Density and volume per atom across a set of crystals that contain niobium

For 10 crystals that contain niobium, we calculated the density and volume per atom with PBEsol+D4 in GPAW 26.7.0, and the results are listed in the table. Unlike the other columns, the mean atomic mass needs no calculation, since the formula alone fixes it.

```
crystal	mean atomic mass (u)	density (g/cm³)	volume per atom (Å³)
NbW (Cmmm)	138.37	14.2	16.21
Nb3Sn (Pm-3n)	99.36	9.2	17.84
NbRu3 (Cu3Au type)	99.03	11.7	14.09
Nb3In (Pm-3n)	98.38	9.1	17.89
NbRh (P4/mmm)	97.91	10.7	15.14
NbRu (Cmmm)	96.99	10.6	15.17
TiNb (Cmmm)	70.39	7.0	16.72
NbC (rock salt)	52.46	8.0	10.85
SrNbO3 (cubic perovskite)	45.70	5.9	12.80
NbB2 (P6/mmm)	38.18	7.1	8.94
```

The density runs from 5.9 g/cm³ for SrNbO3 up to 14.2 g/cm³ for NbW. As a rule, the crystals with a higher mean atomic mass also have a higher density, though the rule is not strict. A counterexample is Nb3Sn, which has a higher mean atomic mass than NbRh (99.36 u against 97.91 u) and still a density that is lower (9.2 g/cm³ against 10.7 g/cm³). For Nb3Sn the atoms are heavier than for NbRh, but they also take up more room, 17.84 Å³ per atom against 15.14 Å³. Because density is mean atomic mass over volume per atom, the larger volume explains why Nb3Sn is the less dense of the two. Nb3In and NbRu likewise do not follow the tendency. With 98.38 u, Nb3In has the higher mean atomic mass (compared with 96.99 u for NbRu), but the density of Nb3In is lower, 9.1 g/cm³ as opposed to 10.6 g/cm³. Although the atoms of Nb3In are heavier than those of NbRu, Nb3In is the less dense of the two. This comes from the volume per atom: 17.89 Å³ for Nb3In against 15.17 Å³ for NbRu. Since density is mass per volume, the larger volume outweighs the larger mass.